For each of 11 crystals of space group P6/mmm that contain oxygen, the following table gives the density and lattice parameter a as calculated with PET-OMat-S in UPET 0.3.1.

```
crystal  density (g/cm³)   a (Å)
WSeO6               5.19  7.2983
CsW3O9              7.18  7.5450
ReMoO6              5.20  7.4088
MoO3                3.94  7.4195
WTeO6               5.52  7.4252
WSO6                4.91  7.1781
KAs4IO6             3.91  5.3673
WO3                 6.15  7.4979
NaW3O9              6.31  7.5062
NaSb3O9             4.59  7.4855
WMoO6               5.06  7.4615
```

With 7.5450 Å, CsW3O9 shows the largest lattice parameter a in the table, while the smallest lattice parameter a, 5.3673 Å, belongs to KAs4IO6. In most cases, a higher density goes together with a larger lattice parameter a. One deviation concerns ReMoO6 and NaSb3O9, where the density is higher for ReMoO6 (5.20 g/cm³, compared with 4.59 g/cm³ for NaSb3O9) but the lattice parameter a of ReMoO6 (7.4088 Å) is smaller than that of NaSb3O9 (7.4855 Å). Despite nearly equal density (3.94 g/cm³ for MoO3, 3.91 g/cm³ for KAs4IO6), these two crystals differ clearly in lattice parameter a (7.4195 Å and 5.3673 Å).